Calculated band gaps of crystals of space group C2/m

The table below gives the band gaps of 7 crystals of space group C2/m, as calculated with HSEsol in the unnamed plane-wave code. All structures used here had first been relaxed with rVV10. The column with the mean atomic mass is given by the formula alone and is not a calculated result.

```
crystal	mean atomic mass (u)	band gap (eV)
PtWSe2S2	100	0.00
InB2N3	30	1.15
CdNiCl4	52	4.15
MoSn2Se6	90	0.00
FePS3	37	2.65
W2TeSe3	122	1.27
ScB2N3	18	0.00
```

The 3 crystals that contain selenium have a mean band gap of 0.42 eV, and the others one of 1.99 eV. No clear relation between the mean atomic mass and the band gap can be seen in this table.